**Crystals of two elements: band gaps**

For 17 crystals of two elements, the band gaps were calculated with Hartree–Fock in the unnamed plane-wave code. The results are listed in the table below. The mean atomic mass is not a calculated result. It follows directly from the chemical formula.

| crystal | mean atomic mass (u) | band gap (eV) |
|---|---|---|
| BeO (wurtzite) | 12.5 | 19.19 |
| SrF2 (fluorite) | 41.9 | 18.40 |
| ZnF2 (rutile) | 34.5 | 17.06 |
| AlCl3 (C2/m) | 33.3 | 14.33 |
| CsCl (CsCl type) | 84.2 | 13.68 |
| HgF2 (fluorite) | 79.5 | 12.76 |
| MgH2 (rutile) | 8.8 | 12.00 |
| LaBr3 (P6_3/m) | 94.7 | 11.24 |
| K2O (antifluorite) | 31.4 | 9.92 |
| Li2Se (antifluorite) | 31.0 | 9.54 |
| BaS3 (P-42_1m) | 58.4 | 8.96 |
| Be2C (antifluorite) | 10.0 | 7.83 |
| K2Te (antifluorite) | 68.6 | 7.58 |
| InN (wurtzite) | 64.4 | 7.30 |
| AlSb (zinc blende) | 74.4 | 6.56 |
| PtAs2 (pyrite) | 115.0 | 5.56 |
| MgB4 (Pnma) | 13.5 | 4.50 |

BeO has the largest band gap in the table (19.19 eV). The smallest band gap is found for MgB4 (4.50 eV). Sorted by mean atomic mass, the crystals show no systematic order in band gap. The 3 crystals that contain fluorine have a mean band gap of 16.07 eV. For the others the mean is 9.87 eV.